### Table of substitution energy, change in volume per atom and distance to the site's neighbours for point defects in crystals that contain arsenic

Here are 11 point defects in crystals that contain arsenic with their substitution energy, change in volume per atom and distance to the site's neighbours. The values come from r2SCAN calculations run in the unnamed plane-wave code.

```
crystal       crystal structure                      defect  substitution energy (eV)  change in volume (%)  mean distance to neighbours (Å)
AlGaAsN                    Pmm2   C-doped, cell of 32 atoms                      1.92                   0.5                            2.014
Cu3AsS4                  Pmn2_1   P-doped, cell of 32 atoms                      0.91                   0.0                            2.232
Al3B2AsP4                   R3m  Si-doped, cell of 40 atoms                      0.98                  -0.2                            2.239
AlGa2InAs4                  R3m  Zn-doped, cell of 48 atoms                      0.80                  -0.2                            2.469
In2SbAs                   I-42d   P-doped, cell of 32 atoms                      0.10                  -0.7                            2.592
Nb6AsP5                      C2  Zr-doped, cell of 60 atoms                     -0.35                   0.5                            2.605
Al2In5Sb3As4                R3m  Ga-doped, cell of 42 atoms                      0.30                   0.0                            2.633
GaInAs2                     R3m  Sn-doped, cell of 28 atoms                      1.19                   2.6                            2.704
CdAs2                    I4_122  Sc-doped, cell of 24 atoms                     -0.82                   0.0                            2.712
ZrPd7As2                 I4/mmm   W-doped, cell of 50 atoms                      4.19                  -0.5                            2.775
GaInSbAs                   Pmm2  Pb-doped, cell of 32 atoms                      1.05                   2.5                            2.872
```

W-doped ZrPd7As2 has the highest substitution energy in the table at 4.19 eV, and Sc-doped CdAs2 the lowest at -0.82 eV. Sorting by substitution energy tells little about change in volume per atom. The two look unrelated in this set.

Note on the defects: they are neutral, and atoms are exchanged with the pure elements in the energies.